Density of states near the Fermi level, degree of spin polarisation near the Fermi level and net spin moment per atom calculated for crystals of three elements

The density of states near the Fermi level, degree of spin polarisation near the Fermi level and net spin moment per atom of 14 crystals of three elements, calculated at the rev-vdW-DF2 level with VASP, are listed in the table. The geometries used here were obtained from an earlier relaxation with PBEsol.

```
crystal	structure	DOS within 0.2 eV of the Fermi level (states/eV per atom)	degree of spin polarisation (%)	net moment per atom (μB)
Co5Si3Ge2	P4/mmm	0.661	24.7	0.25
Mn2CuSn	Ama2	0.779	2.0	1.08
Al5Co2Pt3	Cmmm	0.523	13.3	0.12
VMnO4	Cmmm	0.504	28.4	0.53
ScHfMn4	F-43m	1.236	39.7	0.31
LiFeAs	P4/nmm	0.620	36.1	0.09
In2Co2Au	P3m1	1.214	49.1	0.23
Mn4AlGa3	Pmmm	0.489	27.4	1.17
CaZrFe4	F-43m	0.762	10.9	0.89
Co5CuSn2	Pmm2	1.456	64.3	0.59
Al6WMo	C2/m	0.606	0.2	0.07
TiCr4C5	R-3m	0.808	40.1	0.42
SrMn2Sb2	P-3m1	1.144	43.6	1.23
NbCr4C5	R-3m	0.764	34.5	0.46
```

A higher density of states near the Fermi level is generally accompanied by a higher degree of spin polarisation near the Fermi level, although the trend is not strict. An exception is provided by Mn2CuSn and VMnO4: Mn2CuSn has the higher density of states near the Fermi level (0.779 states/eV per atom against 0.504 states/eV per atom), yet its degree of spin polarisation near the Fermi level is lower (2.0 % against 28.4 %). The 3 crystals that contain aluminium show a mean density of states near the Fermi level of 0.539 states/eV per atom, compared with 0.904 states/eV per atom for the remaining ones.